This table presents the maximum gap near the Fermi level, maximum shift of a host atom and defect formation energy of 13 point defects in crystals that contain manganese. The values were computed with PBEsol using VASP.

```json
[
  {"crystal": "MgMnO3", "crystal structure": "R-3", "defect": "Li interstitial, cell of 41 atoms", "max. gap near the Fermi level (eV)": 1.6, "max. shift of a host atom (Å)": 0.134, "defect formation energy (eV)": -1.346},
  {"crystal": "RbMnSb", "crystal structure": "P4/nmm", "defect": "H interstitial, −1.5% biaxial strain in the (001) plane, cell of 25 atoms", "max. gap near the Fermi level (eV)": 0.3, "max. shift of a host atom (Å)": 0.142, "defect formation energy (eV)": 0.403},
  {"crystal": "LiMnO2", "crystal structure": "Fddd", "defect": "H interstitial, cell of 33 atoms", "max. gap near the Fermi level (eV)": 0.5, "max. shift of a host atom (Å)": 0.390, "defect formation energy (eV)": 1.130},
  {"crystal": "MnGeO3", "crystal structure": "R-3", "defect": "O interstitial, cell of 41 atoms", "max. gap near the Fermi level (eV)": 1.0, "max. shift of a host atom (Å)": 0.870, "defect formation energy (eV)": 2.110},
  {"crystal": "ZrMnF6", "crystal structure": "Fm-3m", "defect": "H interstitial, cell of 33 atoms", "max. gap near the Fermi level (eV)": 2.4, "max. shift of a host atom (Å)": 0.009, "defect formation energy (eV)": 2.308},
  {"crystal": "MnH4Cl2O2", "crystal structure": "C2/m", "defect": "Cu interstitial, cell of 37 atoms", "max. gap near the Fermi level (eV)": 1.4, "max. shift of a host atom (Å)": 0.986, "defect formation energy (eV)": 2.803},
  {"crystal": "NaMnO2", "crystal structure": "P-1", "defect": "Mn vacancy, cell of 23 atoms", "max. gap near the Fermi level (eV)": 0.5, "max. shift of a host atom (Å)": 0.669, "defect formation energy (eV)": 2.961},
  {"crystal": "MnZnTe2", "crystal structure": "R3m", "defect": "Te vacancy (next to 3 Mn and 1 Zn), cell of 27 atoms", "max. gap near the Fermi level (eV)": 0.3, "max. shift of a host atom (Å)": 1.039, "defect formation energy (eV)": 3.127},
  {"crystal": "CsMnCl3", "crystal structure": "R3m", "defect": "Cl vacancy (site 1 of 3), cell of 29 atoms", "max. gap near the Fermi level (eV)": 1.1, "max. shift of a host atom (Å)": 0.333, "defect formation energy (eV)": 3.378},
  {"crystal": "MnNiO3", "crystal structure": "R-3", "defect": "O vacancy, cell of 39 atoms", "max. gap near the Fermi level (eV)": 0.2, "max. shift of a host atom (Å)": 0.073, "defect formation energy (eV)": 3.554},
  {"crystal": "TiMnO3", "crystal structure": "R3c", "defect": "Mn-on-Ti antisite, cell of 40 atoms", "max. gap near the Fermi level (eV)": 0.4, "max. shift of a host atom (Å)": 0.131, "defect formation energy (eV)": 4.254},
  {"crystal": "Li2MgMn3O8", "crystal structure": "R-3m", "defect": "Li vacancy, cell of 27 atoms", "max. gap near the Fermi level (eV)": 0.6, "max. shift of a host atom (Å)": 0.060, "defect formation energy (eV)": 4.625},
  {"crystal": "MnAl2O4", "crystal structure": "spinel", "defect": "O vacancy, cell of 27 atoms", "max. gap near the Fermi level (eV)": 1.1, "max. shift of a host atom (Å)": 0.314, "defect formation energy (eV)": 6.095}
]
```

Among the crystals in the table, the O vacancy in MnAl2O4 has the highest defect formation energy, at 6.095 eV, while the Li interstitial in MgMnO3 has the lowest, at -1.346 eV. In these data the defect formation energy shows no consistent dependence on the maximum shift of a host atom.

Defect energies are for neutral defects, with atoms exchanged with the pure elements.